**Computed band gaps of crystals of space group P4/mmm that contain oxygen**

Here are 10 crystals of space group P4/mmm that contain oxygen with their band gaps. None of these numbers were measured. They come from PBEsol+U calculations run in VASP. The atom positions and cell shapes come from an earlier relaxation with r2SCAN. The mean atomic mass is simply worked out from the chemical formula, not from the calculations.

| crystal | band gap (eV) | mean atomic mass (u) |
|---|---|---|
| BaHf2PbO6 | 3.35 | 79.75 |
| LuAl2BiO6 | 2.81 | 53.39 |
| NaLaTi2O6 | 2.51 | 35.36 |
| LuSc2BiO6 | 1.60 | 56.99 |
| LuFe2BiO6 | 0.77 | 59.16 |
| CrWO6 | 0.00 | 41.48 |
| Ba2TiNbO6 | 0.00 | 51.14 |
| LuTi2BiO6 | 0.00 | 57.57 |
| Sr2TiNbO6 | 0.00 | 41.20 |
| BaGe2PbO6 | 0.00 | 58.58 |

The mean atomic mass and the band gap vary here without a clear connection. Compare LuSc2BiO6 and LuTi2BiO6. Their mean atomic mass barely differs: 56.99 u against 57.57 u. Their band gap does: 1.60 eV against 0.00 eV.

These are calculated results. They do not show whether all of the crystals can be made, and some of them exist only on paper.